## Minimum optical phonon frequency, mean nearest-neighbour distance and maximum zone-centre phonon frequency without LO shift computed for a set of crystals that contain tantalum

For 14 crystals that contain tantalum, the minimum optical phonon frequency, mean nearest-neighbour distance and maximum zone-centre phonon frequency without LO shift were calculated with MACE-MPA-0 using MACE 0.3.16, and the results are given below. The column for mean atomic mass was derived from the chemical formula, not calculated.

```
crystal	min. optical phonon at Γ (cm⁻¹)	mean nearest-neighbour distance (Å)	max. phonon at Γ, no LO shift (cm⁻¹)	mean atomic mass (u)
NaLiTa2O6 (Pmm2)	66	2.0099	876.44	49
Sc3Ta2N3O4 (I-4m2)	-242	2.0330	823.79	50
Ca2TaBiO6 (P4/mmm)	-231	2.2123	789.57	57
Hf3Ta5N8 (Amm2)	90	2.2178	634.39	97
Ti5TaO10 (Amm2)	-90	1.9583	581.42	36
ZrTaB2 (P4/mmm)	138	2.3754	580.12	73
Ta5Mo3N8 (Amm2)	-63	2.1785	575.59	82
Ta2NbN3 (P-6m2)	104	2.2149	548.99	83
TaSnPb2O6 (Fm-3m)	-152	2.2063	533.94	81
Ta2RuN3 (P3)	11	2.0520	494.73	84
HfTaN (P4/nmm)	56	2.2637	414.19	124
ZrHfTa2Si4 (Pmm2)	-41	2.6337	372.76	93
Ta5Nb2Ru7 (P4/mmm)	20	2.7273	173.65	128
Ta3Nb3In2 (Pmm2)	32	2.7069	96.19	131
```

As a tendency, the mean atomic mass was higher for crystals with a larger mean nearest-neighbour distance. ZrTaB2 was an exception when compared with Ta2RuN3. Its mean nearest-neighbour distance was larger, 2.3754 Å against 2.0520 Å, and yet its mean atomic mass was lower, 73 u against 84 u. The calculated mean nearest-neighbour distance was largest for Ta5Nb2Ru7 (2.7273 Å) and smallest for Ti5TaO10 (1.9583 Å).

For the phonon frequencies below, imaginary modes were recorded with a negative sign. The presence of such a mode showed that the structure did not correspond to a stable form.